For 13 point defects in crystals that contain cadmium, maximum gap near the Fermi level, change in volume per atom and distance to the site's neighbours were calculated with PBEsol in VASP and are tabulated below.

```
crystal,crystal structure,defect,max. gap near the Fermi level (eV),change in volume (%),mean distance to neighbours (Å)
CdHg5Te6,P1,"Ag-doped, cell of 24 atoms",0.2,-1.6,2.801
In2CdO4,spinel,"Ga-doped, cell of 28 atoms",0.7,-1.6,1.948
Mg2ZnCdTe4,Cm,"As-doped, cell of 32 atoms",1.2,-1.5,2.559
CdTe,Imm2,"As-doped, +1% biaxial strain in the (110) plane, cell of 32 atoms",0.5,-1.2,2.590
ZnCd2Se2S,Cm,16.7% Cu,0.6,-0.7,2.388
ZnCdTe2,P3m1,"Sb-doped, cell of 36 atoms",0.5,-0.4,2.722
MgZn2CdS4,P3m1,"Al-doped, cell of 32 atoms",1.9,-0.3,2.291
Zn2CdHgS4,R3m,6.25% P,0.7,-0.2,2.346
MgZn2CdO4,Pm,6.25% N,0.3,0.2,2.056
Mg2Zn3CdO6,P3m1,"Ag-doped, cell of 36 atoms",0.4,1.3,2.237
Al2CdS4,I-4,25% Si,2.1,1.6,2.143
Cd3Se2S,P3m1,8.33% Br,0.4,1.8,2.862
Zn3CdTe2Se2,Pm,"In-doped, cell of 32 atoms",0.5,2.3,2.810
```

Although Ag-doped CdHg5Te6 and In-doped Zn3CdTe2Se2 nearly match in distance to the site's neighbours (2.801 Å against 2.810 Å), their changes in volume per atom are clearly apart, -1.6 % against 2.3 %. No clear link between the distance to the site's neighbours and the change in volume per atom appears here. Crystals that contain selenium (3 in all) average 1.1 % in change in volume per atom, against -0.4 % for the remaining ones.